For 12 crystals that contain aluminium I calculated the formation energy, volume per atom and density with PBEsol in VASP. The results are in the table that follows. Unlike the calculated columns, the mean atomic mass needs nothing beyond the formula.

| crystal | formation energy (eV/atom) | volume per atom (Å³) | mean atomic mass (u) | density (g/cm³) |
|---|---|---|---|---|
| Al6AsN5 (P3m1) | -1.159 | 12.3 | 25.6 | 3.5 |
| Al5Ni (R-3c) | -0.092 | 14.7 | 32.3 | 3.6 |
| Ti5Al6Rh (P4/mmm) | -0.511 | 15.4 | 42.0 | 4.5 |
| AlNi (P2_13) | -0.650 | 12.0 | 42.8 | 5.9 |
| Al5Ga3As4N4 (Cm) | -0.252 | 16.5 | 43.7 | 4.4 |
| Al4GaIn3As2P6 (Pm) | -0.358 | 22.8 | 53.6 | 3.9 |
| AlIn3Ni2 (Cmmm) | -0.197 | 18.1 | 81.5 | 7.5 |
| RbAl6Au4 (P-6m2) | -0.379 | 18.4 | 94.1 | 8.5 |
| Al2In5Sb7 (R3m) | -0.072 | 33.1 | 105.7 | 5.3 |
| AlAuSn2 (P-3m1) | -0.123 | 22.7 | 115.3 | 8.4 |
| AlGaBi2 (P4/mmm) | 0.168 | 24.5 | 128.7 | 8.7 |
| Zn2Al2Pd5Pt7 (I-42m) | -0.499 | 14.4 | 130.1 | 15.0 |

I find the largest volume per atom for Al2In5Sb7, 33.1 Å³, and the smallest volume per atom for AlNi, 12.0 Å³. In general, a higher formation energy goes with a larger volume per atom in this set, with some exceptions. I find that Al5Ni and Al4GaIn3As2P6 break the tendency. Al5Ni has the higher formation energy (-0.092 eV/atom to -0.358 eV/atom), while its volume per atom, 14.7 Å³, is smaller than that of Al4GaIn3As2P6, 22.8 Å³. I split the table into the 3 crystals that contain indium and the remainder. The mean volume per atom is 24.7 Å³ in the first group and 16.8 Å³ in the second.